This table holds calculated maximum shift of a host atom, defect formation energy and outward shift of the neighbours for 8 point defects in crystals that contain gallium. The calculations used MACE-MPA-0+D3(BJ) and were run in MACE 0.3.16.

| crystal | crystal structure | defect | max. shift of a host atom (Å) | defect formation energy (eV) | mean outward shift of neighbours (Å) |
|---|---|---|---|---|---|
| GaIn3Se4 | P3m1 | Ga vacancy, cell of 31 atoms | 1.28 | 1.9 | -0.54 |
| GaInAsP | Cm | As vacancy (site 3 of 3), cell of 23 atoms | 0.63 | 1.8 | -0.44 |
| GaInSeS | P-6m2 | Se vacancy, cell of 31 atoms | 0.35 | 1.9 | -0.33 |
| Ga2In2TeSe3 | P3m1 | In-on-Te antisite, cell of 32 atoms | 0.32 | 1.2 | -0.28 |
| AlGa2In5Sb8 | Amm2 | Ga-on-Sb antisite (next to 2 Ga and 2 In), cell of 32 atoms | 0.24 | 0.7 | -0.17 |
| ScAlGaInO6 | R3 | Al-on-Ga antisite, cell of 40 atoms | 0.07 | -2.8 | -0.06 |
| GaP | zinc blende | Ga-on-P antisite, cell of 32 atoms | 0.03 | 2.4 | 0.03 |
| Al2GaInO6 | R3 | Al vacancy (site 1 of 2), cell of 39 atoms | 0.32 | 11.5 | 0.19 |

The maximum shift of a host atom and the outward shift of the neighbours tend to move in opposite directions in this table. The Al vacancy in Al2GaInO6 and the Al-on-Ga antisite in ScAlGaInO6 go against this tendency. The Al vacancy in Al2GaInO6 has the larger maximum shift of a host atom of the two (0.32 Å against 0.07 Å). Yet its outward shift of the neighbours is larger: 0.19 Å against -0.06 Å.

Of the crystals listed, 3 contain selenium. Their mean maximum shift of a host atom is 0.65 Å, against 0.26 Å for the others. The maximum shift of a host atom ranges from 0.03 Å for the Ga-on-P antisite in GaP to 1.28 Å for the Ga vacancy in GaIn3Se4. The energies below are for neutral defects, with atoms exchanged with the pure elements.